## Results for crystals that contain titanium: maximum zone-centre phonon frequency without LO shift, shear modulus and formation energy

For 10 crystals that contain titanium we compute the maximum zone-centre phonon frequency without LO shift, shear modulus and formation energy with MACE-MPA-0+D3(BJ) in MACE 0.3.16. The table gives the values.

| crystal | max. phonon at Γ, no LO shift (cm⁻¹) | shear modulus (GPa) | formation energy (eV/atom) |
|---|---|---|---|
| TiNbI8 (C2) | 235.9 | 8.1 | −0.9681 |
| ZrHf2Ti2S10 (C2) | 339.7 | 26.1 | −1.5527 |
| KTiCuN2 (P-4m2) | 503.6 | 17.8 | −0.6077 |
| Ti2BrN2Cl (Pmm2) | 587.9 | 31.9 | −1.6363 |
| BaSc2TiO6 (Imm2) | 713.0 | 53.6 | −3.3676 |
| Ti2N2O (Cmc2_1) | 749.9 | 23.4 | −1.8601 |
| Ba2CaTi3O9 (Cmmm) | 790.1 | 100.3 | −3.3093 |
| HfTi2Pb3O9 (Cm) | 798.9 | 30.1 | −2.6020 |
| SrTi2PbO6 (Fm-3m) | 804.2 | 102.7 | −2.9543 |
| TiCd2SiO6 (Fm-3m) | 869.0 | 98.4 | −2.2353 |

The shear modulus and the formation energy tend to run in opposite directions: where the shear modulus is higher, the formation energy is usually lower. A case that does not fit is the comparison of SrTi2PbO6 (shear modulus 102.7 GPa, formation energy −2.9543 eV/atom) with BaSc2TiO6 (shear modulus 53.6 GPa, formation energy −3.3676 eV/atom), where the higher shear modulus is accompanied by a higher formation energy. For the 6 crystals that contain oxygen, the mean shear modulus is 68.1 GPa, compared with 21.0 GPa for the rest.